This table gives 7 crystals that contain rubidium with their band gap and effective electron mass, calculated in CP2K with PBE. The input structures are PBEsol relaxed structures.

| crystal | structure | band gap (eV) | electron mass (mₑ) |
|---|---|---|---|
| CsRbPb2Br6 | P4/mmm | 1.67 | 0.211 |
| Rb2MgZnH6 | Fm-3m | 0.32 | 0.283 |
| CsRbPtI6 | F-43m | 0.37 | 0.324 |
| Rb4AlGa3O8 | P-4m2 | 2.88 | 0.348 |
| CsRbO2 | Pmmm | 1.81 | 0.557 |
| RbO | Immm | 1.89 | 0.631 |
| CsRbSn2Pb2O7 | P3 | 2.89 | 0.881 |

Band gap tends to be larger where effective electron mass is larger. Compare Rb2MgZnH6 and CsRbPb2Br6. Rb2MgZnH6 has a larger effective electron mass (0.283 mₑ vs 0.211 mₑ), but its band gap is smaller: 0.32 eV vs 1.67 eV. Mean effective electron mass: 0.604 mₑ for the 4 crystals that contain oxygen, 0.273 mₑ for the others.

Band gaps from PBE are usually smaller than measured ones.